**Calculated Fermi velocity and lattice parameter a of crystals of the CdI2 type**

The values below are Fermi velocity and lattice parameter a of 8 crystals of the CdI2 type, computed with PBE as implemented in SIESTA 5.4.2.

| crystal | mean Fermi velocity (×10⁵ m/s) | a (Å) |
|---|---|---|
| Ni2Pt | 2.80 | 2.661 |
| Pd2Pt | 2.89 | 2.784 |
| V2N | 3.87 | 2.886 |
| Cu2Ir | 4.17 | 2.658 |
| Mo2N | 4.28 | 2.872 |
| IrTe2 | 4.93 | 3.983 |
| Ta2N | 6.39 | 3.099 |
| TaMo2 | 7.09 | 4.519 |

The lattice parameter a generally follows the Fermi velocity: a higher Fermi velocity mostly comes with a larger lattice parameter a. Compare Cu2Ir and Pd2Pt: the Fermi velocity is 4.17 ×10⁵ m/s for Cu2Ir and 2.89 ×10⁵ m/s for Pd2Pt, yet the lattice parameter a of Cu2Ir, 2.658 Å, is smaller than that of Pd2Pt, 2.784 Å. The lattice parameter a ranges from 2.658 Å for Cu2Ir to 4.519 Å for TaMo2.